Below are the density of states near the Fermi level, mean nearest-neighbour distance, band gap and layer spacing for 9 sheets that contain iodine, calculated with PBE+D3(BJ) as implemented in GPAW 26.7.0.

| crystal | form | DOS within 0.2 eV of the Fermi level (states/eV per atom) | mean nearest-neighbour distance (Å) | band gap (eV) | layer spacing (Å) |
|---|---|---|---|---|---|
| AlCuAsI | 4 layers | 0.37 | 2.50 | 0.0 | 6.9994 |
| PtPI | 4 layers | 0.38 | 2.56 | 0.0 | 5.3486 |
| As4P3I3 | 2 layers | 0.34 | 2.56 | 0.0 | 7.7234 |
| RhAsI | 2 layers | 0.59 | 2.56 | 0.0 | 5.4264 |
| IrAsI | 3 layers | 0.56 | 2.56 | 0.0 | 5.3906 |
| TaMoAs2I2 | 2 layers | 0.41 | 2.64 | 0.0 | 6.3859 |
| Hf2As2IBr | 2 layers | 0.09 | 2.70 | 0.0 | 8.1150 |
| Al2GeI2 | turned 180°, I over I | 0.21 | 2.74 | 0.0 | 10.5571 |
| Sc2Bi2As3I3 | 2 layers | 0.16 | 2.79 | 0.0 | 9.6362 |

The layer spacing and the density of states near the Fermi level broadly run against each other here: where the first is larger, the second is usually lower. One pair that goes against the trend is RhAsI and PtPI. The layer spacing is 5.4264 Å for RhAsI and 5.3486 Å for PtPI, while the density of states near the Fermi level is 0.59 states/eV per atom and 0.38 states/eV per atom, so the density of states near the Fermi level of RhAsI is higher despite its larger layer spacing. The same happens with Al2GeI2 and Hf2As2IBr, where Al2GeI2 has a larger layer spacing of 10.5571 Å against 8.1150 Å for Hf2As2IBr and still ends up with a higher density of states near the Fermi level, 0.21 states/eV per atom as opposed to 0.09 states/eV per atom.